### Calculated elastic constant C44 and Young's modulus of crystals of space group I4/m

All values below come from PBEsol calculations in the unnamed code and give the elastic constant C44 and Young's modulus of 7 crystals of space group I4/m.

| crystal | C44 (GPa) | Young's modulus (GPa) |
|---|---|---|
| Ti5Se4 | 68.77 | 132.22 |
| Sr2CuTeO6 | 40.02 | 130.42 |
| TaPt4 | 138.47 | 283.42 |
| CrPd4 | 88.75 | 170.17 |
| Zr5Se4 | 55.63 | 102.86 |
| Nb5Se4 | 77.61 | 155.18 |
| Hf5Se4 | 70.99 | 133.14 |

The Young's modulus ranges from 102.86 GPa for Zr5Se4 to 283.42 GPa for TaPt4. As a rule, where the Young's modulus is higher, the elastic constant C44 is higher too. Not every pair follows the rule. The Young's modulus of Sr2CuTeO6 is higher than that of Zr5Se4, 130.42 GPa against 102.86 GPa, yet its elastic constant C44, 40.02 GPa, is lower than that of Zr5Se4, 55.63 GPa. Down one group, the Young's modulus shows no steady trend: Ti5Se4 132.22 GPa, Zr5Se4 102.86 GPa, Hf5Se4 133.14 GPa. Averaged over the 4 crystals that contain selenium, the Young's modulus is 130.85 GPa. The others average 194.67 GPa.